### Crystals that contain phosphorus: band gaps

We calculated the band gaps of 12 crystals that contain phosphorus. The method was HSE06, and the program was the unnamed code. The atomic positions and cell shapes were taken from a prior PBEsol relaxation. Unlike the other columns, the mean atomic mass is not computed. It is fixed by the composition.

```
crystal	mean atomic mass (u)	band gap (eV)
BaMoP2O8 (C2/m)	35	1.202
CsPH2O4 (P2_1)	29	7.145
Pb2BiPO6 (P4/mmm)	75	0.000
Al6GaP7 (R3m)	32	2.194
AlP (zinc blende)	29	2.292
Ni2PBr (P-4m2)	57	0.945
Ge3Sn3P2N6 (P-6)	51	0.000
Ba2Ag2AsP (P-6m2)	99	0.653
Ga8As4P3N (R3m)	60	0.000
CaCdGeP2 (P6_3mc)	57	0.538
Al6SbAs4P (Cm)	51	2.145
AlGa4SbP4 (Cm)	55	1.309
```

Band gap and mean atomic mass tend to move in opposite directions. Where the band gap is larger, the mean atomic mass is usually lower. Compare Ni2PBr with Ge3Sn3P2N6. The band gap is 0.945 eV for Ni2PBr and 0.000 eV for Ge3Sn3P2N6. The mean atomic mass, however, is 57 u for Ni2PBr and 51 u for Ge3Sn3P2N6, so that of Ni2PBr is higher.

Calculations of this kind do not show whether all of these crystals can be made. Some of them exist only on paper.